# Results for point defects in crystals that contain hafnium: gap between filled and empty levels, distance to the site's neighbours and change in volume per atom

For 11 point defects in crystals that contain hafnium, the table reports the gap between filled and empty levels, distance to the site's neighbours and change in volume per atom as calculated with HSE06 in the unnamed code.

| crystal | crystal structure | defect | gap between filled and empty levels (eV) | mean distance to neighbours (Å) | change in volume (%) |
|---|---|---|---|---|---|
| HfPbO3 | R3c | Ag-doped, cell of 30 atoms | 0.96 | 2.672 | -3.3 |
| HfNb3O6 | R-3 | Br-doped, cell of 40 atoms | 0.93 | 2.639 | 2.2 |
| Sr2Hf3O8 | C2/m | Se-doped, cell of 26 atoms | 4.77 | 2.634 | 3.8 |
| CaHf2PbO6 | Imm2 | Sr-doped, cell of 40 atoms | 4.52 | 2.558 | 0.8 |
| Hf3N4 | I-43d | F-doped, cell of 28 atoms | 0.00 | 2.551 | 1.9 |
| La2MgHfO6 | P2_1/c | 4.17% N | 2.32 | 2.333 | 0.6 |
| HfO2 | Pca2_1 | 12.5% Y | 1.63 | 2.302 | 2.8 |
| HfSiO4 | I4_1/amd | 25% V | 3.19 | 2.115 | -2.8 |
| Hf2CN4 | P-3m1 | Zr-doped, cell of 28 atoms | 3.46 | 2.110 | 0.1 |
| BaHfN2 | P4/nmm | Ti-doped, cell of 32 atoms | 2.25 | 2.056 | -1.4 |
| SrHfO3 | I4/mcm | 12.5% Ta | 0.00 | 2.030 | -0.6 |

No clear pattern connects the gaps between filled and empty levels in this table with the changes in volume per atom.